Here we collect the density of states near the Fermi level, mean nearest-neighbour distance and formation energy of 10 crystals that contain palladium. The values come from calculations with PBEsol, run in VASP 6.6.1. The mean atomic mass comes from the chemical formula, not from the calculations.

\begin{tabular}{lrrrrr}
\hline
crystal & structure & DOS within 0.2 eV of the Fermi level (states/eV per atom) & mean nearest-neighbour distance (Å) & formation energy (eV/atom) & mean atomic mass (u) \\
\hline
Au3Pd3Sn2 & Pmm2 & 0.4 & 2.82 & -0.2941 & 143.45 \\
In8AuPd & C222 & 0.4 & 2.77 & -0.1648 & 122.20 \\
Au3PdSb & P2/m & 0.4 & 2.70 & -0.0293 & 163.82 \\
Fe3Pd3Pt2 & P-4m2 & 0.9 & 2.67 & -0.1010 & 109.62 \\
GaPd2Sb & Pmn2\_1 & 0.3 & 2.57 & -0.5386 & 101.08 \\
CoNi2Pd2 & R3m & 1.3 & 2.53 & 0.0796 & 77.83 \\
MnCo2Pd2 & R3m & 1.1 & 2.51 & 0.1094 & 77.13 \\
Pd2Ru2SiGe & P-6m2 & 0.7 & 2.50 & -0.2167 & 85.95 \\
PdGe & P6\_3/mmc & 0.6 & 2.45 & -0.0909 & 89.53 \\
Ni3PdSi4 & Amm2 & 0.3 & 2.35 & -0.5355 & 49.35 \\
\hline
\end{tabular}

The formation energy and the density of states near the Fermi level tend to rise together. A higher formation energy usually goes with a higher density of states near the Fermi level. An exception is Au3PdSb. Its formation energy of -0.0293 eV/atom is higher than the -0.2167 eV/atom of Pd2Ru2SiGe. Its density of states near the Fermi level of 0.4 states/eV per atom is lower than the 0.7 states/eV per atom of Pd2Ru2SiGe. In this table, the formation energy of MnCo2Pd2 is the highest, at 0.1094 eV/atom. That of GaPd2Sb is the lowest, at -0.5386 eV/atom.